# Computed formation energy, band gap, effective electron mass and effective hole mass of crystals that contain arsenic

Gathered in the table are 8 crystals that contain arsenic, together with their formation energy, band gap, effective electron mass and effective hole mass as calculated with VASP using r2SCAN.

```
crystal     structure  formation energy (eV/atom)  band gap (eV)  electron mass (mₑ)  hole mass (mₑ)
Al2InAsP2        P3m1                       −0.56            1.7                0.34             0.3
Al2InAs3         P3m1                       −0.53            1.4                0.10             0.2
Ga3As2P          Imm2                       −0.48            1.4                0.08             0.2
Mg6Sb3As         R-3m                       −0.43            0.5                0.26             0.4
AlIn4As3P2        R3m                       −0.42            0.6                0.06             0.1
Ga2CdGeAs4      I-42m                       −0.29            0.4                0.03             0.1
Ga6Sb4AsP          Cm                       −0.29            0.4                0.04             0.1
B5SbAs2P2         R3m                       −0.08            0.6                0.30             0.3
```

At one end of the range of formation energies stands B5SbAs2P2 with −0.08 eV/atom, at the other Al2InAsP2 with −0.56 eV/atom. On the whole, the formation energy and the band gap move in opposite directions: where the formation energy is higher, the band gap is usually smaller. One departure from the trend concerns B5SbAs2P2 and Mg6Sb3As. Although the formation energy of B5SbAs2P2 is higher, at −0.08 eV/atom compared with −0.43 eV/atom, its band gap is larger, 0.6 eV against 0.5 eV. Averaged over the 3 crystals that contain indium, the formation energy is −0.50 eV/atom, while the other crystals average −0.31 eV/atom.